The table below gives the band gap and formation energy of 9 crystals that contain gallium, calculated with PBEsol in Quantum ESPRESSO 7.5. The mean atomic mass comes from the formula of each crystal rather than from the calculations.

```
crystal	band gap (eV)	mean atomic mass (u)	formation energy (eV/atom)
Sr2GaSbO6 (Fm-3m)	1.069	46.3	-2.2783
TaGaO4 (C2/m)	4.166	52.4	-2.5174
AlGaIn3P5 (Imm2)	1.063	59.6	-0.3039
GaInAsN (Pc)	0.000	68.4	0.0108
GaIn3As2N2 (Pm)	0.000	74.0	-0.0433
Ga5In2Sb5P2 (Cm)	0.000	89.2	-0.1219
AlGa2In2Sb5 (R3m)	0.000	100.5	-0.0782
GaIn3Sb4 (R3m)	0.000	112.7	-0.0745
GaInTe5 (I-4)	0.743	117.5	-0.1973
```

Among these crystals, GaInAsN has the highest formation energy (0.0108 eV/atom) and TaGaO4 the lowest (-2.5174 eV/atom). On the whole, the band gap and the formation energy move in opposite directions: a larger band gap mostly goes with a lower formation energy. The crystals Sr2GaSbO6 and AlGaIn3P5 have nearly the same band gap (1.069 eV and 1.063 eV), but clearly different values of the formation energy: -2.2783 eV/atom and -0.3039 eV/atom.